## The maximum atomic spin moment and gap between filled and empty levels of point defects in crystals that contain lithium

What follows is a table of 6 point defects in crystals that contain lithium. For each, the maximum atomic spin moment and gap between filled and empty levels come from calculations with AM05, carried out in SIESTA 5.4.2. These calculations start from structures that had already been relaxed, using PBE rather than the method applied here.

| crystal | crystal structure | defect | max. spin moment of an atom (μB) | gap between filled and empty levels (eV) |
|---|---|---|---|---|
| LiScS2 | P3m1 | As-doped, cell of 36 atoms | 0.623 | 0.424 |
| Li2ZrMoO6 | R3 | Co-doped, cell of 40 atoms | 2.260 | 0.281 |
| Li4TiO4 | Cmcm | V-doped, cell of 36 atoms | 0.859 | 0.159 |
| NaLiCu2O4 | P-1 | Cu vacancy (site 1 of 2), cell of 23 atoms | 0.551 | 0.000 |
| Li16Nb2N8O | R-3 | Li vacancy (next to 5 Li and 4 N), cell of 26 atoms | 0.227 | 0.000 |
| Li5CuSO2 | P4/mmm | S-on-Cu antisite, cell of 36 atoms | 0.503 | 0.000 |

The largest maximum atomic spin moment belongs to Co-doped Li2ZrMoO6 (2.260 μB), while the Li vacancy in Li16Nb2N8O has the smallest (0.227 μB). The gap between filled and empty levels and the maximum atomic spin moment are broadly linked, in that crystals with a larger gap between filled and empty levels mostly show a larger maximum atomic spin moment. One exception is As-doped LiScS2. Its gap between filled and empty levels of 0.424 eV is larger than the 0.281 eV of Co-doped Li2ZrMoO6, but its maximum atomic spin moment, at 0.623 μB, is smaller than that of Co-doped Li2ZrMoO6, at 2.260 μB.